### Calculated elastic constant C11, mean nearest-neighbour distance and elastic constant C12 for crystals that contain aluminium

The elastic constant C11, mean nearest-neighbour distance and elastic constant C12 below were calculated for 13 crystals that contain aluminium with r2SCAN, using the unnamed code. The mean atomic mass follows from the formula alone and was not calculated.

| crystal | C11 (GPa) | mean nearest-neighbour distance (Å) | C12 (GPa) | mean atomic mass (u) |
|---|---|---|---|---|
| Ta3Al (Pm-3n) | 295.15 | 2.667 | 130.80 | 142 |
| AlGaBi2 (P3m1) | 80.28 | 2.751 | 30.34 | 129 |
| TaAlNiCu (P4mm) | 223.81 | 2.526 | 171.46 | 83 |
| LaAlGe (I4_1md) | 109.52 | 2.740 | 52.34 | 80 |
| HfAl2 (P6/mmm) | 197.67 | 2.698 | 85.02 | 77 |
| TiAl2Pt (Heusler) | 221.64 | 2.687 | 119.98 | 74 |
| Al2SbAs (P3m1) | 116.19 | 2.522 | 41.11 | 63 |
| TiAl2Ag (P-6m2) | 191.10 | 2.794 | 74.17 | 52 |
| AlGa2AsP2 (P3m1) | 162.92 | 2.380 | 48.97 | 51 |
| Ba2AlRuO6 (Fm-3m) | 268.31 | 2.131 | 128.55 | 50 |
| Al4Ni3Ag (P4/mmm) | 201.41 | 2.499 | 134.58 | 49 |
| AlRuO3 (cubic perovskite) | 364.51 | 1.985 | 138.73 | 35 |
| Sc2AlN3 (P4/mmm) | 466.82 | 2.121 | 62.01 | 26 |

TaAlNiCu tops the table in elastic constant C12 with 171.46 GPa, while AlGaBi2 is at the bottom with 30.34 GPa. On the whole, the elastic constant C11 is higher where the elastic constant C12 is higher. One exception is Al4Ni3Ag compared with Sc2AlN3: a higher elastic constant C12 (134.58 GPa against 62.01 GPa), but a lower elastic constant C11 (201.41 GPa against 466.82 GPa).